Calculated substitution energy and distance to the site's neighbours (method MACE-MPA-0, code MACE) are tabulated for 13 sodium-doped crystals.

| crystal | crystal structure | defect | substitution energy (eV) | mean distance to neighbours (Å) |
|---|---|---|---|---|
| HfTi2C3 | P-3m1 | Na-doped, cell of 24 atoms | 6.4 | 2.37 |
| CaMgF4 | P4/mmm | Na-doped, cell of 24 atoms | 5.4 | 2.41 |
| HfMoC2 | P-3m1 | Na-doped, cell of 36 atoms | 3.6 | 2.48 |
| LiGaSe2 | P-4m2 | Na-doped, cell of 32 atoms | 0.5 | 2.73 |
| ZrTiMoSi6 | P2 | Na-doped, cell of 36 atoms | 3.6 | 2.74 |
| W | bcc | Na-doped, cell of 32 atoms | 4.0 | 2.80 |
| CdAs2 | I4_122 | Na-doped, cell of 24 atoms | −0.6 | 2.89 |
| Ta | bcc | Na-doped, cell of 32 atoms | 3.0 | 2.92 |
| Au | fcc | Na-doped, cell of 27 atoms | −0.7 | 2.94 |
| SnS2 | Fd-3m | Na-doped, cell of 24 atoms | 1.0 | 3.01 |
| CaLa2S4 | I-42d | Na-doped, cell of 28 atoms | 1.9 | 3.08 |
| Pb5Te3Se2 | R-3m | Na-doped, cell of 30 atoms | −0.8 | 3.14 |
| K4HgP2 | R-3m | Na-doped, cell of 28 atoms | 0.2 | 3.56 |

Where the substitution energy is higher, the distance to the site's neighbours is usually smaller. Compare Na-doped CaLa2S4 and Na-doped CdAs2: substitution energy 1.9 eV and −0.6 eV, distance to the site's neighbours 3.08 Å and 2.89 Å. Despite the higher substitution energy, Na-doped CaLa2S4 has the larger distance to the site's neighbours. Na-doped K4HgP2 has the largest distance to the site's neighbours in the table (3.56 Å), and Na-doped HfTi2C3 has the smallest distance to the site's neighbours (2.37 Å).